The table below lists the formation energy and mean nearest-neighbour distance of 11 crystals of three elements, as calculated with MACE-MPA-0 in MACE 0.3.16. Unlike the other columns, the mean atomic mass is obtained from the formula alone and not from the calculations.

```
crystal   structure  mean atomic mass (u)  formation energy (eV/atom)  mean nearest-neighbour distance (Å)
SnSiO4          R3m                    35                      -2.179                                 1.72
SrRuO3       P4/mmm                    47                      -1.890                                 2.16
MgCd2O3          Cm                    50                      -1.673                                 2.09
Co2SiGe      P4/mmm                    55                      -0.244                                 2.41
CoMoSi         Pnma                    61                      -0.515                                 2.34
Mg2CdAs2      P-4m2                    62                      -0.367                                 2.74
Mn2TeSe       P-4m2                    79                      -0.278                                 2.63
Lu2SO2        P-3m1                    83                      -3.363                                 2.33
CoPtSi     P6_3/mmc                    94                      -0.415                                 2.43
CdPbS2         P3m1                    96                      -0.485                                 2.65
CuPbSe2      P4/mmm                   107                      -0.083                                 2.85
```

The formation energy and the mean nearest-neighbour distance tend to increase together: where the formation energy is higher, the mean nearest-neighbour distance is mostly larger too. The tendency does not hold for Co2SiGe and CdPbS2. With a formation energy of -0.244 eV/atom, Co2SiGe exceeds CdPbS2 (-0.485 eV/atom) in this respect, but its mean nearest-neighbour distance of 2.41 Å is smaller than that of CdPbS2, which is 2.65 Å.